The table lists the minimum direct gaps of 11 crystals that contain tin, calculated with LDA in Quantum ESPRESSO. Before the calculations, each structure was relaxed using PBE. The mean atomic mass is not a calculated result. It follows directly from the formula.

| crystal | structure | mean atomic mass (u) | minimum direct gap (eV) |
|---|---|---|---|
| MgSnO2 | P4/nmm | 43.75 | 2.2 |
| K2SnCl6 | P4/mnc | 45.51 | 2.4 |
| MgCdSn2O6 | R3 | 47.01 | 1.6 |
| Ge3Sn3N8 | R-3m | 49.01 | 0.2 |
| Ti2SnPbO6 | P4/mmm | 51.76 | 1.3 |
| SnF2 | P4_12_12 | 52.24 | 3.7 |
| WSnO5 | I4mm | 54.65 | 2.0 |
| KSn2BiO6 | Amm2 | 58.15 | 1.6 |
| HfSnO4 | Cmmm | 60.20 | 2.0 |
| SrSn2PbO6 | I-42m | 62.82 | 1.6 |
| ZrSnPb2O6 | R3m | 72.03 | 2.9 |

Of all entries, SnF2 has the largest minimum direct gap (3.7 eV) and Ge3Sn3N8 the smallest minimum direct gap (0.2 eV). Knowing the mean atomic mass of a crystal in this table tells little about its minimum direct gap. With a mean atomic mass of 51.76 u for Ti2SnPbO6 and 52.24 u for SnF2, the two are close, yet their minimum direct gaps differ: 1.3 eV against 3.7 eV.